Listed below are the mean nearest-neighbour distance and surface energy of 9 films with (111) faces, as obtained from calculations at the MEAM level with LAMMPS.

```
crystal	crystal structure	film	mean nearest-neighbour distance (Å)	surface energy (J/m²)
NiCu2(111)	fluorite	6.3 Å	2.335	1.010
Ni3Cu(111)	Cu3Au type	10.1 Å	2.480	1.450
AlNi3(111)	Cu3Au type	8.1 Å	2.481	1.651
Ni3Pd(111)	Cu3Au type	8.4 Å	2.529	1.497
Al2Pt(111)	antifluorite	17.0 Å	2.558	0.557
VPt3(111)	Cu3Au type	6.8 Å	2.689	2.081
Mo(111)	bcc	7.2 Å	2.697	3.003
AlPt3(111)	Cu3Au type	6.7 Å	2.712	1.784
Pt(111)	fcc	11.5 Å	2.770	1.708
```

A positive relation between surface energy and mean nearest-neighbour distance is apparent. Crystals whose surface energy is higher generally have a larger mean nearest-neighbour distance, though not in every case. One departure from the trend concerns Ni3Cu(111) and Al2Pt(111). With 1.450 J/m² against 0.557 J/m², Ni3Cu(111) has the higher surface energy, but its mean nearest-neighbour distance (2.480 Å) is smaller than that of Al2Pt(111) (2.558 Å). The largest mean nearest-neighbour distance in the table belongs to Pt(111), with 2.770 Å. At the other end of the range lies NiCu2(111), with 2.335 Å.